Each of the 12 crystals that contain gallium in this table has its mean nearest-neighbour distance and formation energy given, calculated with SevenNet-l3i5 in SevenNet.

```
crystal,mean nearest-neighbour distance (Å),formation energy (eV/atom)
AlGaInSb3 (P3m1),2.722,-0.1251
Ga2InAu2 (P6_3/mmc),2.692,-0.2501
Al2Ga2InSbAs4 (Cm),2.529,-0.3224
Al5GaAs6 (Pm),2.484,-0.4802
Ga2CuAgSe4 (I-4),2.480,-0.4576
Ga2AsN (Pmn2_1),2.095,-0.1042
Al5Ga7C3 (P1),2.081,0.2179
GaInO3 (R32),2.058,-1.6524
GaBiO3 (R3c),2.031,-1.4991
GaInO3 (P6_3/mmc),2.016,-1.7202
YAlGaN3 (P2_1),1.974,-1.1326
Zn3AlGaO6 (Pm),1.957,-1.8391
```

Crystals with a higher formation energy mostly have a larger mean nearest-neighbour distance too. Al2Ga2InSbAs4 and Al5Ga7C3 are one counterexample. The formation energy of Al5Ga7C3 (0.2179 eV/atom) is higher than that of Al2Ga2InSbAs4 (−0.3224 eV/atom), but the mean nearest-neighbour distance of Al5Ga7C3 (2.081 Å) is smaller than that of Al2Ga2InSbAs4 (2.529 Å). Compare Ga2AsN with Ga2InAu2 as well. The formation energy is higher for Ga2AsN (−0.1042 eV/atom) than for Ga2InAu2 (−0.2501 eV/atom), and still the mean nearest-neighbour distance of Ga2AsN is smaller: 2.095 Å against 2.692 Å. The formation energy ranges from −1.8391 eV/atom for Zn3AlGaO6 up to 0.2179 eV/atom for Al5Ga7C3. If we group by whether the crystals contain oxygen, the 4 that do average −1.6777 eV/atom in formation energy, and the others −0.3318 eV/atom.